The following 7 crystals of space group I-4 are shown with density and lattice parameter a. The calculations used RPBE and were run in SIESTA. The mean atomic mass needs no calculation. The formula alone fixes it.

| crystal | density (g/cm³) | mean atomic mass (u) | a (Å) |
|---|---|---|---|
| MnCu2SnS4 | 4.1 | 53.62 | 5.58 |
| Cu2ZnSnS4 | 4.2 | 54.93 | 5.57 |
| Cu2HgSnS4 | 5.1 | 71.83 | 5.68 |
| LiScZrHfO6 | 5.4 | 41.76 | 5.58 |
| LiYZrHfO6 | 5.8 | 46.16 | 5.65 |
| LiLaZrHfO6 | 6.2 | 51.16 | 5.75 |
| LiZrHfBiO6 | 7.0 | 58.16 | 5.74 |

- Of these crystals, LiLaZrHfO6 has the largest lattice parameter a, at 5.75 Å. Cu2ZnSnS4 has the smallest lattice parameter a, at 5.57 Å.
- The density and the lattice parameter a tend to go together. A higher density usually comes with a larger lattice parameter a.
- Compare Cu2ZnSnS4 and MnCu2SnS4. The density is higher for Cu2ZnSnS4 (4.2 g/cm³) than for MnCu2SnS4 (4.1 g/cm³). The lattice parameter a is smaller for Cu2ZnSnS4 (5.57 Å) than for MnCu2SnS4 (5.58 Å).
- The mean lattice parameter a is 5.61 Å for the 3 crystals that contain sulfur and 5.68 Å for the rest.